Calculated bulk modulus and Young's modulus for crystals of space group C2/m

Calculated bulk modulus and Young's modulus of 17 crystals of space group C2/m (MACE-MPA-0, MACE).

```json
[
  {"crystal": "Sc2Ti2S7", "bulk modulus (GPa)": 44.3, "Young's modulus (GPa)": 48.84},
  {"crystal": "Pb5SeS4", "bulk modulus (GPa)": 48.4, "Young's modulus (GPa)": 61.78},
  {"crystal": "V2TeSe", "bulk modulus (GPa)": 64.3, "Young's modulus (GPa)": 75.83},
  {"crystal": "Ti2NiS4", "bulk modulus (GPa)": 91.8, "Young's modulus (GPa)": 129.37},
  {"crystal": "Hf5As5O2", "bulk modulus (GPa)": 122.6, "Young's modulus (GPa)": 132.56},
  {"crystal": "Sc2C3N6", "bulk modulus (GPa)": 141.8, "Young's modulus (GPa)": 138.22},
  {"crystal": "Mg4ZrHfO8", "bulk modulus (GPa)": 141.9, "Young's modulus (GPa)": 182.56},
  {"crystal": "Ni2Cu3", "bulk modulus (GPa)": 152.1, "Young's modulus (GPa)": 162.60},
  {"crystal": "Co2NiPtSi8", "bulk modulus (GPa)": 163.9, "Young's modulus (GPa)": 129.40},
  {"crystal": "Fe3Ni2", "bulk modulus (GPa)": 167.9, "Young's modulus (GPa)": 162.12},
  {"crystal": "Ta3Nb4P7", "bulk modulus (GPa)": 177.0, "Young's modulus (GPa)": 196.96},
  {"crystal": "Al2CuB6", "bulk modulus (GPa)": 188.9, "Young's modulus (GPa)": 137.25},
  {"crystal": "Co7Cu", "bulk modulus (GPa)": 189.2, "Young's modulus (GPa)": 242.67},
  {"crystal": "Hf3WO8", "bulk modulus (GPa)": 206.3, "Young's modulus (GPa)": 208.71},
  {"crystal": "Zr5VN6", "bulk modulus (GPa)": 234.2, "Young's modulus (GPa)": 311.60},
  {"crystal": "MnAl2B6", "bulk modulus (GPa)": 246.4, "Young's modulus (GPa)": 288.31},
  {"crystal": "Hf5NbC6", "bulk modulus (GPa)": 292.8, "Young's modulus (GPa)": 493.64}
]
```

Bulk modulus and Young's modulus tend to rise together. Al2CuB6 is an exception: its bulk modulus is higher than that of Mg4ZrHfO8 (188.9 GPa against 141.9 GPa), yet its Young's modulus is lower (137.25 GPa against 182.56 GPa). Mean Young's modulus: 80.00 GPa for the 3 crystals that contain sulfur, 204.46 GPa for the rest. The highest Young's modulus belongs to Hf5NbC6, at 493.64 GPa. The lowest Young's modulus belongs to Sc2Ti2S7, at 48.84 GPa.